Calculated maximum gap near the Fermi level and defect formation energy of gallium vacancies in crystals that contain arsenic

Here we compare 18 gallium vacancies in crystals that contain arsenic. For each one the table gives the maximum gap near the Fermi level and defect formation energy. The values come from PBEsol calculations in VASP.

```
crystal      crystal structure                                                                                      defect  max. gap near the Fermi level (eV)  defect formation energy (eV)
Al2GaAs2P                 P3m1                                                                Ga vacancy, cell of 23 atoms                                0.96                         3.416
AlGa4As4P                   Cm                                                  Ga vacancy (site 1 of 4), cell of 29 atoms                                0.87                         3.395
Ga5As4P                    R3m                                                  Ga vacancy (site 4 of 5), cell of 29 atoms                                0.27                         3.136
GaAs               zinc blende                                                                Ga vacancy, cell of 53 atoms                                0.27                         2.453
Al5Ga2As7                   C2                                                                Ga vacancy, cell of 27 atoms                                1.13                         3.734
Al3Ga2As5                  R3m                                                  Ga vacancy (site 1 of 2), cell of 29 atoms                                0.49                         3.440
Al3Ga2As2P3                 Cm                                         Ga vacancy (next to 2 As and 2 P), cell of 29 atoms                                1.13                         4.100
GaAlAs2                    R3m                                                                Ga vacancy, cell of 27 atoms                                0.79                         3.623
Ga3InAs2P2                Pmm2  Ga vacancy (next to 2 As and 2 P), +1% biaxial strain in the (001) plane, cell of 31 atoms                                0.54                         3.697
AlGa2As3                  Imm2                                                                Ga vacancy, cell of 29 atoms                                0.76                         3.558
Ga7InAs8                    Cm                                                  Ga vacancy (site 6 of 7), cell of 31 atoms                                0.23                         2.975
AlGa2AsP2                   Cm                                         Ga vacancy (next to 2 As and 2 P), cell of 35 atoms                                1.19                         3.928
Ga2AsP                    Cmm2                                                  Ga vacancy (site 4 of 4), cell of 31 atoms                                0.84                         3.680
GaInAsP                   Pmm2                                                  Ga vacancy (site 2 of 3), cell of 23 atoms                                0.28                         3.784
Ga3AsP2                   Imm2                                         Ga vacancy (next to 1 As and 3 P), cell of 29 atoms                                1.22                         3.998
Ga3AlAs4                 P-4m2           Ga vacancy (site 2 of 2), +1% biaxial strain in the (001) plane, cell of 31 atoms                                0.58                         3.303
AlGa4As5                   R3m                                                  Ga vacancy (site 3 of 4), cell of 29 atoms                                0.24                         3.369
AlGa4AsP4                   Cm                                                  Ga vacancy (site 3 of 4), cell of 29 atoms                                1.32                         4.371
```

The defect formation energy and the maximum gap near the Fermi level tend to rise together. A higher defect formation energy usually goes with a larger maximum gap near the Fermi level. An exception is the Ga vacancy in GaInAsP against the Ga vacancy in Al2GaAs2P: the Ga vacancy in GaInAsP has the higher defect formation energy of the two (3.784 eV against 3.416 eV), yet its maximum gap near the Fermi level of 0.28 eV is smaller than that of the Ga vacancy in Al2GaAs2P (0.96 eV). Group the crystals. Those that contain indium (3 of them) average 0.35 eV in maximum gap near the Fermi level. The remaining ones average 0.80 eV.